# Table of density, mean nearest-neighbour distance and band gap for crystals of space group Pmn2_1 that contain oxygen

This table contains 10 crystals of space group Pmn2_1 that contain oxygen. For each, the density, mean nearest-neighbour distance and band gap were calculated with LDA in SIESTA 5.4.2.

\begin{tabular}{lrrr}
\hline
crystal & density (g/cm³) & mean nearest-neighbour distance (Å) & band gap (eV) \\
\hline
Li3PO4 & 2.590 & 1.682 & 6.2 \\
Li3VO4 & 2.790 & 1.790 & 4.0 \\
HfTiO4 & 4.443 & 1.867 & 3.4 \\
Li2CdSiO4 & 4.299 & 1.773 & 3.0 \\
Li2CdGeO4 & 4.845 & 1.858 & 2.5 \\
HfSnO4 & 8.239 & 2.061 & 2.1 \\
SnSiO4 & 5.924 & 1.854 & 1.9 \\
TaNbO5 & 6.206 & 1.886 & 1.7 \\
WSnO5 & 6.541 & 1.880 & 0.7 \\
NbRuO4 & 6.577 & 1.932 & 0.0 \\
\hline
\end{tabular}

Ordering the crystals by band gap shows that the density is generally lower where the band gap is larger. HfSnO4 and TaNbO5 depart from this tendency. The band gap of HfSnO4 is larger (2.1 eV against 1.7 eV), but its density is higher (8.239 g/cm³ against 6.206 g/cm³). The band gap is largest for Li3PO4, at 6.2 eV, and smallest for NbRuO4, at 0.0 eV.

The densities here are probably slightly too high, since LDA usually gives volumes slightly smaller than measured.